Crystals of two elements: densities of states near the Fermi level

For 9 crystals of two elements, the densities of states near the Fermi level were calculated with PW91 in FLEUR MaX-R8.1. The values are given below. The crystal structures had been relaxed beforehand with PBE. Unlike the other columns, the mean atomic mass is fixed by the formula.

```
crystal,DOS within 0.2 eV of the Fermi level (states/eV per atom),mean atomic mass (u)
GaTe (NiAs type),0.299,98.66
InAu (P4/mmm),0.408,155.89
CrRe2 (P-3m1),1.104,141.47
AlPt (P2_13),0.180,111.03
LaNi2 (cubic Laves),0.574,85.43
AlAg (P2_13),0.245,67.43
HfC (rock salt),0.142,95.25
ZrHg3 (Cu3Au type),0.900,173.25
TiC (P6_3/mmc),0.128,29.94
```

Of all entries, the density of states near the Fermi level is highest for CrRe2, at 1.104 states/eV per atom, and lowest for TiC, at 0.128 states/eV per atom. A higher density of states near the Fermi level tends to go with a higher mean atomic mass, though not in every case. An exception is LaNi2: its density of states near the Fermi level is higher than that of AlPt (0.574 states/eV per atom against 0.180 states/eV per atom), yet its mean atomic mass is lower (85.43 u against 111.03 u).